**Crystals of space group Pbcm that contain antimony: formation energy, lattice parameter c and net spin moment per atom outside the frozen 4f shells**

The formation energy, lattice parameter c and net spin moment per atom outside the frozen 4f shells shown here were calculated for 9 crystals of space group Pbcm that contain antimony with VASP at the PBE level.

| crystal | formation energy (eV/atom) | c (Å) | net moment per atom, without frozen 4f (μB) |
|---|---|---|---|
| DyVSb3 | −0.50 | 6.00 | 0.000 |
| TmFeSb3 | −0.40 | 6.00 | 0.229 |
| SmVSb3 | −0.54 | 6.04 | 0.000 |
| PrVSb3 | −0.55 | 6.07 | 0.000 |
| DyCrSb3 | −0.42 | 6.07 | 0.460 |
| SmCrSb3 | −0.45 | 6.12 | 0.468 |
| NdCrSb3 | −0.46 | 6.14 | 0.471 |
| PrCrSb3 | −0.46 | 6.16 | 0.473 |
| TmCrBiSb2 | −0.29 | 6.17 | 0.482 |

TmCrBiSb2 and PrVSb3 mark the two ends of the range in formation energy, with −0.29 eV/atom and −0.55 eV/atom. For most crystals, the larger the net spin moment per atom outside the frozen 4f shells, the higher the formation energy. The trend does not always hold. PrCrSb3 has a larger net spin moment per atom outside the frozen 4f shells than TmFeSb3 (0.473 μB against 0.229 μB), yet its formation energy is lower: −0.46 eV/atom compared with −0.40 eV/atom. The tendency likewise fails for NdCrSb3 and DyCrSb3. With 0.471 μB against 0.460 μB, NdCrSb3 has the larger net spin moment per atom outside the frozen 4f shells, while its formation energy (−0.46 eV/atom) is lower than that of DyCrSb3 (−0.42 eV/atom). For PrCrSb3 the net spin moment per atom outside the frozen 4f shells is 0.473 μB, for TmCrBiSb2 it is 0.482 μB, almost the same. The formation energy, by contrast, is −0.46 eV/atom for PrCrSb3 and −0.29 eV/atom for TmCrBiSb2.